The following table holds results for 14 crystals of space group Cmmm that contain silicon, namely their shear modulus, mean nearest-neighbour distance, density and Poisson's ratio. These were computed with SevenNet-0 in SevenNet 0.13.0.

```
crystal	shear modulus (GPa)	mean nearest-neighbour distance (Å)	density (g/cm³)	Poisson's ratio
TiSiO4	136	1.83	4.15	0.261
Ni3PdSi8	13	2.35	4.99	0.454
Ni3RuSi8	15	2.36	5.04	0.449
Zn2SiO4	48	1.83	5.30	0.365
MoSiO4	81	1.84	5.31	0.345
SiGe2SnO8	115	1.88	5.82	0.262
Co3PtSi8	10	2.31	6.03	0.467
CoNiRu2Si4	31	2.48	7.45	0.419
NbWSi4	62	2.66	7.46	0.365
CrWSi4	76	2.55	7.50	0.346
ZrHfCo4Si4	56	2.37	7.61	0.356
Zn2CdCo6Si3	54	2.41	7.83	0.371
ZnCd2Co6Si3	58	2.42	8.03	0.364
YRu2ReSi2	49	2.57	8.99	0.379
```

The two ends of the shear modulus column are TiSiO4, whose value of 136 GPa is the highest, and Co3PtSi8, whose value of 10 GPa is the lowest. As a general tendency, the Poisson's ratio and the shear modulus move in opposite directions: crystals whose Poisson's ratio is higher usually have a lower shear modulus.

One exception is NbWSi4 compared with ZrHfCo4Si4: its Poisson's ratio is higher, 0.365 against 0.356, but its shear modulus of 62 GPa is higher than the 56 GPa of ZrHfCo4Si4. Among the crystals, 4 contain oxygen. Their mean shear modulus is 95 GPa, compared with 42 GPa for the remaining ones.